Calculated with r2SCAN in the unnamed plane-wave code, the outward shift of the neighbours and density of states near the Fermi level of 9 point defects in crystals that contain lutetium are summarized in the following table.

\begin{tabular}{lrrrr}
\hline
crystal & crystal structure & defect & mean outward shift of neighbours (Å) & DOS within 0.4 eV of the Fermi level (states/eV per atom) \\
\hline
LuYB4C4 & P4/m & C vacancy, cell of 39 atoms & 0.061 & 0.17 \\
Lu2AlGaB8 & Amm2 & B vacancy (site 1 of 5), cell of 23 atoms & 0.108 & 0.18 \\
Ba2LuCu3O6 & P4/mmm & O vacancy (5-fold site), cell of 47 atoms & -0.047 & 0.19 \\
LaLuRh6B4 & P6/mmm & B vacancy (site 2 of 2), cell of 35 atoms & 0.114 & 0.37 \\
Lu3ScS4 & Pm-3m & S vacancy (next to 6 Lu), cell of 31 atoms & -0.076 & 0.48 \\
LuInPd & P-62m & Pd-on-Lu antisite, cell of 27 atoms & -0.079 & 0.53 \\
ThLuAl6 & P-6m2 & Lu-on-Al antisite (12-fold site), cell of 24 atoms & 0.030 & 0.38 \\
LuTiSi & P4/nmm & Ti vacancy, cell of 23 atoms & -0.029 & 0.93 \\
LuCu5 & F-43m & Cu vacancy (16-fold site), cell of 23 atoms & 0.024 & 0.44 \\
\hline
\end{tabular}

With few exceptions, the outward shift of the neighbours is smaller where the density of states near the Fermi level is higher. One departure from this trend involves the B vacancy in LaLuRh6B4 and the C vacancy in LuYB4C4: although the density of states near the Fermi level of the B vacancy in LaLuRh6B4 is higher (0.37 states/eV per atom versus 0.17 states/eV per atom), its outward shift of the neighbours, 0.114 Å, is larger than that of the C vacancy in LuYB4C4, 0.061 Å. The Ti vacancy in LuTiSi shows the highest density of states near the Fermi level in the set, 0.93 states/eV per atom, and the C vacancy in LuYB4C4 the lowest, 0.17 states/eV per atom.